## Computed band gaps of selected crystals of space group Cm

Using VASP at the HSE06 level, we calculated the band gaps of 11 crystals of space group Cm. The values are listed below. Before these calculations, all structures were relaxed using PBEsol. Note the mean atomic mass column: it comes straight from the formula rather than from the calculations.

| crystal | band gap (eV) | mean atomic mass (u) |
|---|---|---|
| Y2HfTiO7 | 6.0 | 47 |
| Al2GaInO6 | 4.7 | 33 |
| ScGa3O6 | 4.6 | 35 |
| Al3Ga2InN6 | 3.2 | 35 |
| Al6SbAs3P2 | 1.5 | 48 |
| Ga6SbAs3P2 | 1.2 | 69 |
| Al3GaSb3P | 1.1 | 68 |
| Ga3InSb2P2 | 0.9 | 79 |
| Al3Ga2InP2N4 | 0.7 | 38 |
| MnIn2AgSeS3 | 0.0 | 71 |
| Cu2TeS | 0.0 | 72 |

Averaged over the 3 crystals that contain oxygen, the band gap is 5.1 eV. The remaining crystals average 1.1 eV. If the crystals are compared in pairs, the one with the higher mean atomic mass usually has the smaller band gap. Ga6SbAs3P2 and Al3Ga2InP2N4 go against this tendency. The mean atomic mass is higher for Ga6SbAs3P2 (69 u) than for Al3Ga2InP2N4 (38 u), whereas the band gap of Ga6SbAs3P2, 1.2 eV, is larger than that of Al3Ga2InP2N4, 0.7 eV. Y2HfTiO7 likewise does not follow the trend when set against Al3Ga2InN6. Its mean atomic mass is higher (47 u versus 35 u), whereas its band gap is larger (6.0 eV versus 3.2 eV).